Defect formation energy, maximum shift of a host atom and outward shift of the neighbours of point defects in crystals that contain lead

This table collects defect formation energy, maximum shift of a host atom and outward shift of the neighbours for 7 point defects in crystals that contain lead, each calculated with PET-OMat-S in UPET 0.3.1.

| crystal | crystal structure | defect | defect formation energy (eV) | max. shift of a host atom (Å) | mean outward shift of neighbours (Å) |
|---|---|---|---|---|---|
| Si2PbC3 | P3m1 | C vacancy (site 3 of 6), cell of 35 atoms | -1.859 | 0.15 | 0.112 |
| SnPbTe2 | P4/nmm | Pb-on-Te antisite (next to 5 Pb and 1 Sn), cell of 32 atoms | 1.901 | 0.09 | -0.030 |
| Pb4TeSe2S | C2/m | S vacancy, cell of 31 atoms | 2.035 | 0.17 | 0.058 |
| PbSnS2 | Amm2 | S-on-Pb antisite, cell of 24 atoms | 2.551 | 0.16 | 0.039 |
| Nb3Pb | Pm-3n | Pb vacancy, cell of 31 atoms | 2.877 | 0.15 | -0.142 |
| Ti2SnPb3O9 | Pm | Pb vacancy (site 3 of 3), cell of 29 atoms | 3.836 | 0.56 | 0.218 |
| PbHBrO | Pnma | Pb vacancy, cell of 31 atoms | 4.179 | 0.97 | 0.264 |

The Pb vacancy in PbHBrO and the C vacancy in Si2PbC3 mark the two ends of the range in defect formation energy, with 4.179 eV and -1.859 eV. Crystals with a larger maximum shift of a host atom mostly have a higher defect formation energy as well. The trend does not hold for the S vacancy in Pb4TeSe2S and the Pb vacancy in Nb3Pb. Although the maximum shift of a host atom of the S vacancy in Pb4TeSe2S is larger (0.17 Å versus 0.15 Å), its defect formation energy is lower (2.035 eV versus 2.877 eV). The energies assume neutral defects and atoms exchanged with the pure elements.